This table holds calculated volume per atom and density for 15 crystals of two elements. The method was PBE, run in VASP 6.6.1. Bear in mind that the mean atomic mass is not a computed value. The formula fixes it.

| crystal | structure | volume per atom (Å³) | mean atomic mass (u) | density (g/cm³) |
|---|---|---|---|---|
| NbSi2 | P6_222 | 14.7 | 49.7 | 5.61 |
| GeSe3 | P6_3/mmc | 21.4 | 77.4 | 6.00 |
| Sc7W | P-3m1 | 23.4 | 62.3 | 4.42 |
| BC | rock salt | 5.8 | 11.4 | 3.27 |
| Be3Te4 | C2 | 24.8 | 76.8 | 5.15 |
| Pr2B | Cmcm | 25.6 | 97.5 | 6.33 |
| Ba4Er | P31m | 76.7 | 143.3 | 3.10 |
| Cs3N | Cu3Au type | 38.0 | 103.2 | 4.51 |
| CsZn | CsCl type | 47.9 | 99.1 | 3.44 |
| ZnO | rock salt | 10.2 | 40.7 | 6.62 |
| As4Se | P-43m | 29.4 | 75.7 | 4.27 |
| Li3V | Cu3Au type | 17.2 | 17.9 | 1.74 |
| ZrBr3 | P6/mmm | 29.9 | 82.7 | 4.60 |
| Si3N4 | I-43d | 9.8 | 20.0 | 3.41 |
| Cd4Se | P4/nmm | 26.8 | 105.7 | 6.55 |

These crystals show no clear relation between density and mean atomic mass. The density ranges from 1.74 g/cm³ for Li3V to 6.62 g/cm³ for ZnO. With 6.62 g/cm³ and 6.55 g/cm³, ZnO and Cd4Se are nearly level in density. In mean atomic mass they differ clearly: 40.7 u against 105.7 u.